Here are calculated density, effective hole mass and effective electron mass for 10 crystals of three elements. The calculations were done with MS-PBEl in VASP.

| crystal | density (g/cm³) | hole mass (mₑ) | electron mass (mₑ) |
|---|---|---|---|
| Nb2MoO8 (Cmm2) | 4.315 | 2.3 | 1.566 |
| MgVSe2 (C2/m) | 4.855 | 1.4 | 1.018 |
| Hf2GeN4 (I-42d) | 9.048 | 0.8 | 0.549 |
| MgHfSe3 (R-3) | 6.023 | 0.4 | 0.921 |
| ZnCd3S4 (P-43m) | 4.505 | 0.4 | 0.158 |
| MgTiSe3 (R-3) | 4.527 | 0.4 | 1.103 |
| ScInS2 (R-3m) | 3.994 | 0.3 | 0.813 |
| MgZn4Te5 (I-4m2) | 5.108 | 0.3 | 0.113 |
| ZnCd3Se4 (P-43m) | 5.353 | 0.2 | 0.089 |
| ZnCd3Te4 (P-43m) | 5.614 | 0.2 | 0.076 |

Where the effective electron mass is larger, the effective hole mass is usually larger too. One exception is MgHfSe3: its effective electron mass is larger than that of Hf2GeN4 (0.921 mₑ against 0.549 mₑ), yet its effective hole mass is smaller (0.4 mₑ against 0.8 mₑ). A further case is ScInS2 compared with ZnCd3S4. Its effective electron mass is larger (0.813 mₑ versus 0.158 mₑ), and still the effective hole mass comes out smaller for ScInS2, at 0.3 mₑ against 0.4 mₑ for ZnCd3S4. In the series ZnCd3S4 0.158 mₑ, ZnCd3Se4 0.089 mₑ, ZnCd3Te4 0.076 mₑ, only one element changes, moving down its group, and the effective electron mass goes down every time.